# Density and mean nearest-neighbour distance of crystals that contain titanium

The table lists density and mean nearest-neighbour distance for 7 crystals that contain titanium, calculated with vdW-DF2 in SIESTA.

| crystal | structure | density (g/cm³) | mean nearest-neighbour distance (Å) |
|---|---|---|---|
| Ti8O13 | R-3 | 3.800 | 1.965 |
| TiIrRu2O8 | P2/m | 6.905 | 2.009 |
| HfTi2GeO8 | Cm | 5.107 | 1.977 |
| TiVO4 | Cmmm | 4.149 | 1.966 |
| Ti4ZnGaC2 | P-6m2 | 4.952 | 2.344 |
| TiSi3O8 | C2/m | 3.953 | 1.830 |
| Ti3VB4 | Pm | 4.602 | 2.088 |

The largest mean nearest-neighbour distance belongs to Ti4ZnGaC2 (2.344 Å), the smallest mean nearest-neighbour distance to TiSi3O8 (1.830 Å). Crystals with a higher density mostly have a larger mean nearest-neighbour distance, with some exceptions. TiIrRu2O8 and Ti4ZnGaC2 go against this: TiIrRu2O8 has the higher density (6.905 g/cm³ against 4.952 g/cm³) but the smaller mean nearest-neighbour distance (2.009 Å against 2.344 Å).